## Crystals of two elements: minimum direct gaps

This page collects 16 crystals of two elements together with their minimum direct gaps, which we calculated with HSEsol using VASP. The crystal structures used here had been relaxed beforehand with PBEsol. While the other values are calculated, the mean atomic mass is read off from the composition given by the formula.

```
crystal    structure  mean atomic mass (u)  minimum direct gap (eV)
B6P             R-3m                    14                     3.42
SiO2            Pbcn                    20                     7.66
SiO2          P6_222                    20                     7.55
Al4C3           R-3m                    21                     2.90
TiO2          P2_1/c                    27                     3.73
TiO2            Pbca                    27                     3.75
GeO2          P6_222                    35                     5.21
Ga2S3           R-3c                    47                     1.81
SiGe            Pmma                    50                     1.12
In2O3           R-3c                    56                     2.62
K3Sb           Fm-3m                    60                     1.46
SiGe3         P6_3mc                    61                     0.83
SiSe2         P6_222                    62                     1.86
Pb2O3         P2_1/c                    92                     2.10
Bi2O3           R-3c                    93                     3.57
HfC      zinc blende                    95                     0.88
```

SiO2 (Pbcn) shows the largest minimum direct gap in this set, 7.66 eV, and SiGe3 the smallest, 0.83 eV. Sorting the table by mean atomic mass shows the minimum direct gap mostly falling, so crystals with a higher mean atomic mass usually have a smaller minimum direct gap. The tendency does not hold for Bi2O3 and Ga2S3. Although the mean atomic mass of Bi2O3 is higher (93 u against 47 u), its minimum direct gap is larger than that of Ga2S3 (3.57 eV against 1.81 eV). Taken as a group, the 8 crystals that contain oxygen have a mean minimum direct gap of 4.52 eV, the others one of 1.78 eV.